### Point defects in crystals that contain tellurium: defect formation energy and maximum gap near the Fermi level

For 10 point defects in crystals that contain tellurium I ran PBEsol calculations in Quantum ESPRESSO 7.5. The table shows the resulting defect formation energy and maximum gap near the Fermi level.

| crystal | crystal structure | defect | defect formation energy (eV) | max. gap near the Fermi level (eV) |
|---|---|---|---|---|
| Sc2GeTe3Se | Imm2 | Sc vacancy (next to 2 Se and 4 Te), cell of 34 atoms | 4.2 | 0.27 |
| HgZnTe2 | P3m1 | Hg-on-Te antisite (next to 3 Hg and 1 Zn), cell of 36 atoms | 1.3 | 0.34 |
| Cd2TeSe | R3m | Cd vacancy (next to 3 Se and 1 Te), cell of 27 atoms | 2.7 | 0.61 |
| Mg2CdHgTe4 | Cm | Te vacancy (next to 2 Cd and 2 Mg), cell of 31 atoms | 2.7 | 1.22 |
| MgCdTe2 | P3m1 | Cd-on-Mg antisite, cell of 36 atoms | 0.9 | 1.23 |
| Li2Cu2TeSe | P4mm | Te vacancy, cell of 23 atoms | 2.0 | 0.74 |
| Sb2Te2Se | – | Sb vacancy (next to 6 Te), sheet, cell of 34 atoms | 1.9 | 0.81 |
| Cd4Te2SeS | Pmm2 | Se-on-Te antisite, cell of 32 atoms | -0.4 | 0.37 |
| MnZnTe2 | R3m | Te vacancy (next to 3 Mn and 1 Zn), cell of 27 atoms | 3.1 | 0.34 |
| GeTe | R3m | Ge-on-Te antisite, +1% biaxial strain in the (0001) plane, cell of 32 atoms | 1.6 | 0.24 |

Of all the entries, the Sc vacancy in Sc2GeTe3Se comes out with the highest defect formation energy (4.2 eV), while the lowest defect formation energy belongs to the Se-on-Te antisite in Cd4Te2SeS (-0.4 eV). I can't see any clear relation between the defect formation energy and the maximum gap near the Fermi level in this table.

The defects are neutral, and their energies refer to atoms exchanged with the pure elements.